Here we compare 18 point defects in crystals that contain selenium. We calculate their defect formation energy, maximum shift of a host atom and maximum atomic spin moment with rev-vdW-DF2, using VASP.

```
crystal,crystal structure,defect,defect formation energy (eV),max. shift of a host atom (Å),max. spin moment of an atom (μB)
TiMoTe3Se,P3m1,"Ti vacancy, cell of 23 atoms",3.46,0.25,0.0
WMoTe3Se,P3m1,"W-on-Se antisite, cell of 24 atoms",5.28,0.17,0.0
Mo4Te6SeS,P3m1,"Mo vacancy (site 2 of 4), cell of 35 atoms",3.16,0.11,0.0
AlPSe4,I222,"Al vacancy, cell of 35 atoms",3.46,2.02,0.2
TiSnSe2S2,P3m1,"Se vacancy (next to 3 Ti), cell of 23 atoms",2.14,0.26,0.5
CrSe2,P6_3/mmc,"B interstitial, +1% biaxial strain in the (0001) plane, cell of 25 atoms",1.80,0.29,0.6
W2Se3S,P-3m1,"W-on-Se antisite (site 1 of 3), cell of 36 atoms",5.78,0.10,1.1
MoTeSe,P6_3mc,"Mo-on-Te antisite, cell of 24 atoms",4.17,0.13,1.1
W3MoSe4S4,Pmm2,"W-on-S antisite (next to 1 Mo and 2 W), cell of 24 atoms",6.33,0.09,1.2
Mo4TeSe4S3,P3m1,"Mo-on-S antisite (site 1 of 3), cell of 36 atoms",5.03,0.32,1.3
W3MoTeSe7,P3m1,"Mo-on-Se antisite (site 5 of 7), cell of 36 atoms",4.86,0.16,1.4
MoSe2,P6_3/mmc,"Mo-on-Se antisite, +3.6% biaxial strain in the (0001) plane, cell of 24 atoms",4.07,0.08,1.4
WMo3Se8,Pmm2,"Mo-on-Se antisite (site 4 of 4), cell of 24 atoms",4.94,0.07,1.5
Mo2TeSeS2,P3m1,"Mo-on-Se antisite, cell of 24 atoms",4.94,0.06,1.6
Mo2TeSe2S,P3m1,"Mo-on-S antisite, cell of 24 atoms",5.25,0.12,1.6
WMoSe3S,P3m1,"Mo-on-S antisite, cell of 24 atoms",5.46,0.08,1.6
W3MoSe3S5,Pm,"Mo-on-Se antisite (next to 1 Mo and 2 W), cell of 24 atoms",4.80,0.10,1.6
CrPtSe4,P-3m1,"Pt-on-Cr antisite, cell of 24 atoms",0.35,0.03,2.7
```

Crystals with a larger maximum atomic spin moment mostly have a smaller maximum shift of a host atom. Compare the Mo-on-S antisite in Mo4TeSe4S3 and the Mo vacancy in Mo4Te6SeS. The maximum atomic spin moment of the Mo-on-S antisite in Mo4TeSe4S3 is larger, 1.3 μB against 0.0 μB, but its maximum shift of a host atom is larger: 0.32 Å against 0.11 Å. We find a further counterexample in the Mo-on-Se antisite in W3MoTeSe7 and the W-on-Se antisite in W2Se3S. The maximum atomic spin moment of the Mo-on-Se antisite in W3MoTeSe7 is larger (1.4 μB compared with 1.1 μB), but the maximum shift of a host atom of the Mo-on-Se antisite in W3MoTeSe7 is larger than that of the W-on-Se antisite in W2Se3S, at 0.16 Å against 0.10 Å. We treat the defects as neutral and take the pure elements as the source and sink of exchanged atoms.